**Results for point defects in crystals that contain nitrogen: density of states near the Fermi level, distance to the site's neighbours and substitution energy**

The table lists the density of states near the Fermi level, distance to the site's neighbours and substitution energy of 17 point defects in crystals that contain nitrogen, calculated with PBEsol in Quantum ESPRESSO.

| crystal | crystal structure | defect | DOS within 0.4 eV of the Fermi level (states/eV per atom) | mean distance to neighbours (Å) | substitution energy (eV) |
|---|---|---|---|---|---|
| Nb2WCN2 | P3m1 | P-doped, cell of 24 atoms | 0.170 | 2.3357 | 2.922 |
| HfNbCN | P3m1 | O-doped, cell of 36 atoms | 0.221 | 2.2937 | -1.514 |
| Nb2W3C2N3 | P3m1 | P-doped, cell of 40 atoms | 0.267 | 2.3277 | 1.011 |
| ZrHfN2 | Pmma | Cl-doped, cell of 32 atoms | 0.274 | 2.4463 | 4.155 |
| ZrTiN2 | P-6m2 | Hf-doped, cell of 36 atoms | 0.290 | 2.2174 | -0.073 |
| HfN | rock salt | Se-doped, cell of 32 atoms | 0.293 | 2.4931 | 5.208 |
| Zr5HfCN5 | P3m1 | O-doped, cell of 36 atoms | 0.295 | 2.3492 | -1.419 |
| Nb3CN2 | P-6m2 | W-doped, cell of 24 atoms | 0.340 | 2.2008 | 0.495 |
| ZrNbCN | P4/mmm | B-doped, +3.6% biaxial strain in the (001) plane, cell of 32 atoms | 0.372 | 2.3114 | -0.052 |
| TaMoN2 | P-3m1 | S-doped, cell of 36 atoms | 0.395 | 2.3283 | 2.025 |
| ZrNb2CN2 | Immm | Hf-doped, cell of 30 atoms | 0.400 | 2.2242 | -0.067 |
| TiN | rock salt | F-doped, cell of 32 atoms | 0.402 | 2.2986 | -0.196 |
| TaW2MoN4 | P-3m1 | Bi-doped, cell of 32 atoms | 0.428 | 2.4663 | 6.682 |
| W2MoN3 | P-6m2 | B-doped, cell of 24 atoms | 0.474 | 2.1910 | -1.037 |
| Zr2N | P4_2/mnm | Hf-doped, cell of 24 atoms | 0.505 | 2.2212 | 0.028 |
| Ti2NbMoN4 | P-3m1 | Sb-doped, cell of 32 atoms | 0.533 | 2.3379 | 5.070 |
| V2N | P-31m | O-doped, cell of 27 atoms | 0.629 | 1.9955 | -0.654 |

The substitution energy is highest for Bi-doped TaW2MoN4 and lowest for O-doped HfNbCN, with values of 6.682 eV and -1.514 eV. The substitution energy mostly follows the distance to the site's neighbours. A crystal whose distance to the site's neighbours is larger usually also has a higher substitution energy. O-doped Zr5HfCN5 goes against this tendency. Its distance to the site's neighbours is larger than that of W-doped Nb3CN2 (2.3492 Å against 2.2008 Å), yet its substitution energy is lower (-1.419 eV against 0.495 eV). Averaged over the 4 crystals that contain molybdenum, the substitution energy is 3.185 eV. For the rest it is 0.757 eV. All defects are treated as neutral. Defect energies refer to exchange of atoms with the pure elements.